## Calculated minimum direct gaps of crystals that contain bromine

For 11 crystals that contain bromine, the table gives the minimum direct gaps. These are calculated values, obtained with G0W0@PBE in VASP 6.6.1. Structures were relaxed with r2SCAN+D3(BJ) first, and the properties were then calculated on those fixed structures with a different method. The mean atomic mass in the table is taken from the formula, not from the calculations.

| crystal | structure | mean atomic mass (u) | minimum direct gap (eV) |
|---|---|---|---|
| TeBr | C2/m | 103.75 | 1.663 |
| AuBr | P4_2/ncm | 138.44 | 2.592 |
| SnPbBr6 | P312 | 100.67 | 3.556 |
| HgBr2 | Cmc2_1 | 120.13 | 3.846 |
| SrSnBr4 | P4/nmm | 87.66 | 4.079 |
| SnBr4 | P-43m | 87.67 | 4.098 |
| SrPbBr4 | P4/nmm | 102.41 | 4.101 |
| ZrPbBr6 | P312 | 97.23 | 4.514 |
| ZrBr4 | P2/c | 82.17 | 4.795 |
| PBr3 | P6_3 | 67.67 | 5.006 |
| K2SrH2Br2 | P4/mmm | 46.81 | 5.505 |

The minimum direct gap mostly runs against the mean atomic mass. Crystals whose mean atomic mass is higher generally show a smaller minimum direct gap. SrPbBr4 runs against this trend. Its mean atomic mass is higher than that of SrSnBr4 (102.41 u against 87.66 u), yet its minimum direct gap is larger (4.101 eV against 4.079 eV). The minimum direct gap spans a range from 1.663 eV for TeBr up to 5.505 eV for K2SrH2Br2, which mark the smallest and largest values in the set.